Computed density of states near the Fermi level and net spin moment per atom for a set of films that contain rhodium

The following table holds results for 10 films that contain rhodium, namely their density of states near the Fermi level and net spin moment per atom. These were computed with PBE in the unnamed plane-wave code.

\begin{tabular}{lrrrr}
\hline
crystal & crystal structure & film & DOS within 0.2 eV of the Fermi level (states/eV per atom) & net moment per atom (μB) \\
\hline
CuPdRh(0001) & – & 14 Å, Cu at the surface & 1.54 & 0.276 \\
Co2Pt3Rh(101) & P4/mmm & 10.6 Å & 1.40 & 0.920 \\
PdPtRh(0001) & – & 14 Å, Pt at the surface & 2.01 & 0.103 \\
CoRh(11-20) & WC type & 4.0 Å & 1.35 & 1.456 \\
Co4Ni2Rh(11-20) & R3m & 3.8 Å & 1.44 & 1.413 \\
Co4NiRh2(100) & Imm2 & 3.9 Å & 1.47 & 1.448 \\
Al2CoRh(110) & P4/mmm & 8.3 Å & 0.50 & 0.087 \\
NiPdRh(0001) & – & 14 Å, Ni at the surface & 1.90 & 0.646 \\
Co3Ag2Rh(11-20) & – & 8 Å, Rh at the surface & 1.26 & 1.100 \\
Co2Rh3Ir(100) & – & 13 Å, Co at the surface & 1.36 & 0.686 \\
\hline
\end{tabular}

- For these crystals, the density of states near the Fermi level does not follow the net spin moment per atom in any clear way.
- Among the crystals, 3 contain palladium. Their mean density of states near the Fermi level is 1.82 states/eV per atom, compared with 1.25 states/eV per atom for the remaining ones.
- The highest density of states near the Fermi level in the table belongs to PdPtRh(0001) (2.01 states/eV per atom), and the lowest to Al2CoRh(110) (0.50 states/eV per atom).